# Crystals of four elements: Poisson's ratio, mean nearest-neighbour distance and elastic constant C13

The table lists Poisson's ratio, mean nearest-neighbour distance and elastic constant C13 for 12 crystals of four elements. All values were calculated with PET-OMAD-S in UPET 0.3.1.

```
crystal,structure,Poisson's ratio,mean nearest-neighbour distance (Å),C13 (GPa)
Ti2TaC2N,P-3m1,0.24,2.1437,171.19
Al2GaIn3Sb6,P3m1,0.29,2.7157,26.47
Ba3In2Cl2O5,I4/mmm,0.30,2.4350,38.80
AlInBiAs,R3m,0.31,2.5776,27.87
Al2Ga3InP6,P3m1,0.28,2.3774,39.60
Zn3Cd3Se5S,P3m1,0.34,2.4729,39.00
BaSrAlGa3,P3m1,0.22,2.8524,17.50
Zn4TeSe2S,P3m1,0.31,2.4220,34.99
Ge4SnPb4C,R3m,0.33,2.5775,28.49
CsKIBr,P4mm,0.26,3.4305,2.88
BeAg2SnSe4,I-42m,0.36,2.3765,51.06
In6Sb2AsP3,P3m1,0.31,2.6075,32.88
```

The highest elastic constant C13 in the table belongs to Ti2TaC2N. The lowest belongs to CsKIBr. Mean nearest-neighbour distance and elastic constant C13 tend to move in opposite directions. Where the mean nearest-neighbour distance is larger, the elastic constant C13 is usually lower. Zn3Cd3Se5S and Zn4TeSe2S are one exception. The mean nearest-neighbour distance of Zn3Cd3Se5S is larger (2.4729 Å against 2.4220 Å). But its elastic constant C13 is higher (39.00 GPa against 34.99 GPa).